Values of Debye temperature and shear modulus for 18 crystals that contain silicon are given below. They were computed with VASP 6.6.1 using PBEsol.

| crystal | elastic Debye temperature (K) | shear modulus (GPa) |
|---|---|---|
| Si3C5 (P-43m) | 1279.5 | 218.95 |
| VWSi4 (P4/mmm) | 679.0 | 175.60 |
| CrSi2 (P6_422) | 825.1 | 167.20 |
| SiC (R-3m) | 1074.1 | 159.67 |
| TaSi (Cmmm) | 383.2 | 92.12 |
| TiSi3C4 (P3m1) | 774.1 | 91.10 |
| Si5Ge2C (P-42m) | 550.4 | 65.99 |
| LiCu2Si (Heusler) | 477.4 | 61.81 |
| Si5Ge3 (Amm2) | 483.2 | 58.03 |
| Zn2Si2AsP3 (C2) | 456.8 | 52.37 |
| Pd6SiGe2 (P-6) | 295.1 | 47.38 |
| SrGaSiH (P3m1) | 406.1 | 45.20 |
| BaMg2Si2 (I4/mmm) | 396.2 | 41.01 |
| CdSiAs2 (I-42d) | 291.4 | 32.25 |
| MgSiSe3 (R-3) | 317.6 | 31.78 |
| NbPtSi (half-Heusler) | 231.9 | 31.71 |
| LiAlSi (P4/nmm) | 433.0 | 22.48 |
| KAlSi (half-Heusler) | 307.6 | 15.24 |

Shear modulus ranges from 15.24 GPa for KAlSi to 218.95 GPa for Si3C5. Crystals with a higher Debye temperature tend to have a higher shear modulus. One exception: Debye temperature is 433.0 K for LiAlSi and 295.1 K for Pd6SiGe2, while shear modulus is 22.48 GPa for LiAlSi and 47.38 GPa for Pd6SiGe2, so the shear modulus of LiAlSi is lower despite its higher Debye temperature. Crystals that contain carbon (4 entries) have a mean shear modulus of 133.93 GPa, the others one of 62.44 GPa.